What follows is a table of longitudinal speed of sound and linear thermal expansion coefficient at 300 K for 12 crystals of two elements, computed with Quantum ESPRESSO at the PBEsol level. The mean atomic mass listed here follows from the formula and is therefore independent of the calculations.

```
crystal     structure  longitudinal speed of sound (km/s)  linear thermal expansion at 300 K (×10⁻⁶/K)  mean atomic mass (u)
Hf2Hg          I4/mmm                                3.61                                            8                185.86
PtSn2        fluorite                                3.66                                           12                144.17
HfRu        CsCl type                                5.02                                            6                139.78
La3Y       Cu3Au type                                3.08                                            7                126.41
BaZn             R-3m                                3.01                                           19                101.36
Ca2Pb    antifluorite                                3.60                                           15                 95.79
OsS2             Pa-3                                6.60                                            5                 84.78
VMo              Cmmm                                6.38                                            6                 73.45
NiAs        NiAs type                                5.33                                           12                 66.81
LiPd        CsCl type                                4.23                                           19                 56.68
BAs       zinc blende                                7.73                                            4                 42.87
CoSi2        fluorite                                7.63                                            8                 38.37
```

- Across the table, crystals with a higher longitudinal speed of sound tend to have a lower mean atomic mass, although the trend is not strict.
- One departure from this trend is Hf2Hg: its longitudinal speed of sound of 3.61 km/s is higher than that of BaZn (3.01 km/s), yet its mean atomic mass, 185.86 u, is higher than the 101.36 u of BaZn.
- Hf2Hg and Ca2Pb have nearly the same longitudinal speed of sound, 3.61 km/s and 3.60 km/s, but clearly different mean atomic masses, 185.86 u and 95.79 u.